Listed below are 12 crystals that contain aluminium together with their mean nearest-neighbour distance and formation energy. These quantities were computed at the MACE-MPA-0 level, and MACE 0.3.16 was used for all calculations.

| crystal | structure | mean nearest-neighbour distance (Å) | formation energy (eV/atom) |
|---|---|---|---|
| TiAl2Co | Heusler | 2.6127 | −0.3097 |
| Ti3AlB | Pm-3m | 2.2886 | −0.3952 |
| ZrHf3Al12 | Amm2 | 2.8139 | −0.4081 |
| AlRh | P3m1 | 2.4964 | −0.4081 |
| Al2GaInP3N | Pm | 2.1878 | −0.4306 |
| AlNiCuPt | F-43m | 2.5736 | −0.4567 |
| Al3NiPt4 | P3m1 | 2.5290 | −0.6249 |
| Al2GaN3 | Pmmn | 2.0411 | −0.8428 |
| NbAlN2 | P-3m1 | 2.1013 | −1.0121 |
| Sc2AlInN4 | Pmmm | 2.1740 | −1.1323 |
| ScAl2BN4 | Pm | 1.7611 | −1.1637 |
| Al3Ga5O12 | P1 | 1.9193 | −2.3649 |

Of all entries, TiAl2Co shows the highest formation energy (−0.3097 eV/atom) and Al3Ga5O12 the lowest (−2.3649 eV/atom). In most cases, the mean nearest-neighbour distance is larger where the formation energy is higher. This tendency does not hold for Ti3AlB and AlNiCuPt. Although Ti3AlB has the higher formation energy of the two (−0.3952 eV/atom against −0.4567 eV/atom), its mean nearest-neighbour distance, 2.2886 Å, is smaller than that of AlNiCuPt, 2.5736 Å. The mean formation energy amounts to −1.2128 eV/atom for the 3 crystals that contain gallium and to −0.6568 eV/atom for the others.